### Calculated volume per atom, lattice parameter c and density of states near the Fermi level of crystals of the WC type

For 6 crystals of the WC type, volume per atom, lattice parameter c and density of states near the Fermi level were calculated with VASP 6.6.1 at the revPBE level, and the results are collected below.

| crystal | volume per atom (Å³) | c (Å) | DOS within 0.2 eV of the Fermi level (states/eV per atom) |
|---|---|---|---|
| NbN | 11.03 | 2.89 | 0.11 |
| AgIr | 16.19 | 4.90 | 1.20 |
| CoAg | 15.03 | 4.64 | 0.92 |
| AlAg | 17.26 | 4.48 | 0.25 |
| AgRu | 16.11 | 4.87 | 1.10 |
| AlRh | 14.53 | 3.82 | 0.72 |

At 17.26 Å³, the volume per atom of AlAg is the largest in the set, while NbN comes lowest with 11.03 Å³. With some exceptions, the crystals whose lattice parameter c is larger also show a larger volume per atom. For AgRu and AlAg, things go the other way: AgRu leads in lattice parameter c with 4.87 Å against 4.48 Å, but its volume per atom is smaller, at 16.11 Å³ compared with 17.26 Å³.